**Crystals of space group P3m1: formation energy and minimum direct gap**

Listed below are 8 crystals of space group P3m1 together with their formation energy and minimum direct gap, each obtained from an r2SCAN calculation in VASP.

| crystal | formation energy (eV/atom) | minimum direct gap (eV) |
|---|---|---|
| La2YSc3O9 | -3.665 | 3.6 |
| ScCuNF | -1.614 | 1.7 |
| ScAl2BN4 | -1.264 | 2.7 |
| Mg3HgSe2S2 | -1.201 | 1.5 |
| ScCuTe2 | -0.911 | 0.9 |
| MgZnCd2Te4 | -0.669 | 1.5 |
| AlGa5As6 | -0.485 | 1.1 |
| Ga2InBP4 | -0.198 | 0.4 |

As a rule, though not without exceptions, the crystals with a higher formation energy are those with a smaller minimum direct gap. ScAl2BN4 and ScCuNF illustrate an exception: the formation energy of ScAl2BN4 (-1.264 eV/atom) is higher than that of ScCuNF (-1.614 eV/atom), but the minimum direct gap of ScAl2BN4 (2.7 eV) is larger than that of ScCuNF (1.7 eV).

In terms of formation energy, Ga2InBP4 (-0.198 eV/atom) and La2YSc3O9 (-3.665 eV/atom) mark the two ends of the range. A mean formation energy of -1.864 eV/atom is found for the 4 crystals that contain scandium, and one of -0.638 eV/atom for those that do not.